This table lists 13 films with (10-10) faces together with their mean nearest-neighbour distance, minimum direct gap, surface energy and electron affinity, each computed with r2SCAN as implemented in VASP.

| crystal | crystal structure | film | mean nearest-neighbour distance (Å) | minimum direct gap (eV) | surface energy (J/m²) | electron affinity (eV) |
|---|---|---|---|---|---|---|
| CsCdBr3(10-10) | P6_3/mmc | 6.6 Å | 2.9576 | 3.9 | 0.099 | 2.160 |
| MgO(10-10) | wurtzite | 14.3 Å | 1.9361 | 3.7 | 1.515 | 2.101 |
| AlAs(10-10) | wurtzite | 14.0 Å | 2.4240 | 2.1 | 0.766 | 3.761 |
| ZnTe(10-10) | P6_3mc | 7.4 Å | 2.5575 | 1.9 | 0.360 | 3.541 |
| CdSe(10-10) | wurtzite | 7.5 Å | 2.5862 | 1.7 | 0.315 | 4.233 |
| InAs(10-10) | wurtzite | 3.7 Å | 2.5995 | 1.7 | 0.427 | 3.564 |
| HgSe(10-10) | P3_121 | 9.8 Å | 2.5133 | 1.5 | 0.326 | 4.565 |
| ZnS(10-10) | P6_3mc | 7.7 Å | 2.2165 | 1.4 | 0.894 | 3.885 |
| InSb(10-10) | wurtzite | 8.0 Å | 2.7997 | 1.0 | 0.372 | 3.850 |
| MgZnO2(10-10) | R-3m | 5.2 Å | 1.9152 | 1.0 | 1.948 | 3.019 |
| HgTe(10-10) | wurtzite | 8.0 Å | 2.7744 | 1.0 | 0.112 | 4.154 |
| InN(10-10) | wurtzite | 6.2 Å | 2.0724 | 0.8 | 1.345 | 4.494 |
| HgS(10-10) | wurtzite | 10.8 Å | 2.5025 | 0.7 | 0.204 | 5.036 |

On the whole, the data show an inverse tendency, with a smaller electron affinity mostly found alongside a larger minimum direct gap. CdSe(10-10) and MgZnO2(10-10) run counter to this tendency. The minimum direct gap of CdSe(10-10) (1.7 eV) exceeds that of MgZnO2(10-10) (1.0 eV), whereas the electron affinity of CdSe(10-10) (4.233 eV) is larger than that of MgZnO2(10-10) (3.019 eV). Of the crystals considered, HgS(10-10) has the largest electron affinity, at 5.036 eV, whereas MgO(10-10) has the smallest, at 2.101 eV. Averaged over the 3 crystals that contain mercury, the electron affinity is 4.585 eV. For the other crystals the mean is 3.461 eV.